## Point defects in crystals that contain selenium: maximum gap near the Fermi level and pair interaction energy

The table below holds 6 point defects in crystals that contain selenium. Its columns give the maximum gap near the Fermi level and pair interaction energy. The values come from calculations with PBEsol in the unnamed plane-wave code.

```
crystal     crystal structure                                       defect  max. gap near the Fermi level (eV)  pair interaction energy, negative for attraction (eV)
In2SeS2                I4_1md   close pair of Po dopants, cell of 40 atoms                               0.971                                                  0.366
MgSe              zinc blende   close pair of Mn dopants, cell of 54 atoms                               1.639                                                  0.028
InAg2BSe4                 I-4    close pair of P dopants, cell of 32 atoms                               0.494                                                  0.018
Zn2Cd2SeS3                R3m   close pair of Mg dopants, cell of 48 atoms                               0.572                                                  0.016
ZnSe                 wurtzite   close pair of Ag dopants, cell of 36 atoms                               0.956                                                 −0.194
CdSe                 wurtzite  middle pair of Sn dopants, cell of 36 atoms                               0.279                                                 −0.487
```

In2SeS2 (close pair of Po dopants) has the highest pair interaction energy here, 0.366 eV. CdSe (middle pair of Sn dopants) has the lowest, −0.487 eV. The maximum gap near the Fermi level and the pair interaction energy tend to go together. A larger maximum gap near the Fermi level mostly comes with a higher pair interaction energy.

An exception appears with ZnSe (close pair of Ag dopants) and InAg2BSe4 (close pair of P dopants). Of the two, ZnSe (close pair of Ag dopants) has the larger maximum gap near the Fermi level: 0.956 eV versus 0.494 eV. Its pair interaction energy, however, is lower: −0.194 eV versus 0.018 eV. In2SeS2 (close pair of Po dopants) and ZnSe (close pair of Ag dopants) are a useful pair. They share nearly the same maximum gap near the Fermi level (0.971 eV and 0.956 eV). Yet their pair interaction energy is clearly different (0.366 eV and −0.194 eV).